## Copper vacancies: density of states near the Fermi level and defect formation energy

This table contains density of states near the Fermi level and defect formation energy of 16 copper vacancies. The values come from PBEsol calculations run in Quantum ESPRESSO.

| crystal | crystal structure | defect | DOS within 0.4 eV of the Fermi level (states/eV per atom) | defect formation energy (eV) |
|---|---|---|---|---|
| NiCu | R-3m | Cu vacancy, cell of 31 atoms | 1.258 | 1.506 |
| ZnCu6Ge | P-6m2 | Cu vacancy (site 2 of 2), cell of 23 atoms | 0.322 | 0.743 |
| Cu3Ag | Cu3Au type | Cu vacancy, cell of 31 atoms | 0.308 | 1.014 |
| ZrCu5 | F-43m | Cu vacancy (16-fold site), cell of 23 atoms | 0.503 | 1.730 |
| NiCu3 | Cmmm | Cu vacancy (next to 10 Cu and 2 Ni), cell of 31 atoms | 0.581 | 1.294 |
| Al2NiCuPt | P3m1 | Cu vacancy, cell of 29 atoms | 0.463 | 1.037 |
| AlCuTe2 | P-3m1 | Cu vacancy, cell of 35 atoms | 0.345 | −0.389 |
| Cu6SeS5 | P3m1 | Cu vacancy (site 1 of 6), cell of 35 atoms | 0.363 | 0.837 |
| ZrCuSi2 | P4/nmm | Cu vacancy, cell of 31 atoms | 0.388 | 1.546 |
| NiCu2 | Immm | Cu vacancy, cell of 26 atoms | 0.933 | 1.614 |
| CdCu3S4 | P3m1 | Cu vacancy (site 2 of 3), cell of 31 atoms | 0.685 | 1.997 |
| SrCu2Sb2 | P4/nmm | Cu vacancy (5-fold site), cell of 29 atoms | 0.317 | 0.238 |
| Hf2Cu | I4/mmm | Cu vacancy, cell of 26 atoms | 0.593 | 0.742 |
| MgCuSb | I-4m2 | Cu vacancy, −1.5% biaxial strain in the (001) plane, cell of 23 atoms | 0.164 | 0.062 |
| Ti2AlCu | P4/mmm | Cu vacancy, cell of 31 atoms | 1.060 | 1.818 |
| AlCu6Ag7 | Pm | Cu vacancy (site 6 of 6), cell of 27 atoms | 0.296 | 0.771 |

A higher defect formation energy mostly goes with a higher density of states near the Fermi level in this table. Compared with the Cu vacancy in Hf2Cu, the Cu vacancy in Cu3Ag has a higher defect formation energy (1.014 eV against 0.742 eV) but a lower density of states near the Fermi level (0.308 states/eV per atom against 0.593 states/eV per atom), contrary to the tendency. The highest defect formation energy in the table belongs to the Cu vacancy in CdCu3S4 (1.997 eV), the lowest to the Cu vacancy in AlCuTe2 (−0.389 eV). Defect energies are for neutral defects, with atoms exchanged against the pure elements.